Calculated surface energy and density of states near the Fermi level of films with (001) faces that contain silicon

Take 10 films with (001) faces that contain silicon. Their surface energy and density of states near the Fermi level, as listed below, were obtained from PBEsol calculations in GPAW 26.7.0.

\begin{tabular}{lrrrr}
\hline
crystal & crystal structure & film & surface energy (J/m²) & DOS within 0.2 eV of the Fermi level (states/eV per atom) \\
\hline
W3Si4Ge2(001) & C2/m & 4.5 Å & 2.288 & 0.501 \\
TiSiGe(001) & P2/c & 12.0 Å & 1.909 & 0.571 \\
NiPdSi2(001) & P2\_1 & 4.6 Å & 0.885 & 0.385 \\
WMoSi4(001) & I4\_1/amd & 3.9 Å & 2.625 & 1.126 \\
Nb2VSi6(001) & C222 & 13.0 Å & 2.422 & 0.700 \\
SrPtSi(001) & P2\_13 & 6.5 Å & 1.250 & 0.445 \\
Co2Si(001) & Pnma & 3.5 Å & 2.627 & 1.092 \\
Ru2Si(001) & Pnma & 3.7 Å & 2.743 & 0.850 \\
Fe2Si(001) & I4/mmm & 13.2 Å & 3.120 & 0.922 \\
TiTa2Si3Ge3(001) & C2 & 6.7 Å & 2.360 & 0.963 \\
\hline
\end{tabular}

The density of states near the Fermi level and the surface energy tend to move together. A higher density of states near the Fermi level usually comes with a higher surface energy. There can be exceptions. Compare WMoSi4(001) with Fe2Si(001). The density of states near the Fermi level is 1.126 states/eV per atom for WMoSi4(001) and 0.922 states/eV per atom for Fe2Si(001). The surface energy is 2.625 J/m² for WMoSi4(001) and 3.120 J/m² for Fe2Si(001). So here the trend breaks, since the surface energy of WMoSi4(001) is lower.